**Crystals of space group P-4m2: calculated density and volume per atom**

For this part of the work we calculated the density and volume per atom of 16 crystals of space group P-4m2, using PET-OMAD-S as implemented in UPET 0.3.1, and the results are collected in the table below. We list the mean atomic mass only for reference, since it follows from the chemical formula and not from the calculations. These results leave open whether every one of the crystals can be produced, since some of them exist only as calculated structures.

```
crystal     density (g/cm³)  volume per atom (Å³)  mean atomic mass (u)
NbAl2W5              14.299                  15.5                133.26
Cd2AgAuSb2            9.124                  23.5                128.86
InCuSe2               5.793                  24.1                 84.08
Zr3TiO8               5.791                  10.7                 37.46
ScZnInC2              5.484                  15.1                 49.84
Al2Ga3InN6            5.467                  11.7                 38.50
Cd2TeS                5.466                  29.2                 96.12
Ca3LaGe8              5.060                  23.0                 70.02
AlGa2Sb4As            5.058                  29.9                 91.05
ScAl2Ga3N6            4.712                  11.5                 32.68
Si2GeSn               4.288                  24.0                 61.88
ZrTi3O8               4.184                  12.0                 30.23
Li2MgZnAs2            3.859                  18.2                 42.23
GaBP2                 3.837                  15.4                 35.62
Si4GeC3               3.699                  12.4                 27.63
Mg2TeS                3.147                  27.5                 52.07
```

Among these crystals, AlGa2Sb4As has the largest volume per atom, at 29.9 Å³, while Zr3TiO8 has the smallest, at 10.7 Å³. Looking across the table, the mean atomic mass and the volume per atom mostly move together, so that a higher mean atomic mass usually comes with a larger volume per atom. This tendency does not hold everywhere. NbAl2W5 has a higher mean atomic mass than Mg2TeS (133.26 u against 52.07 u), yet its volume per atom of 15.5 Å³ is smaller than the 27.5 Å³ of Mg2TeS.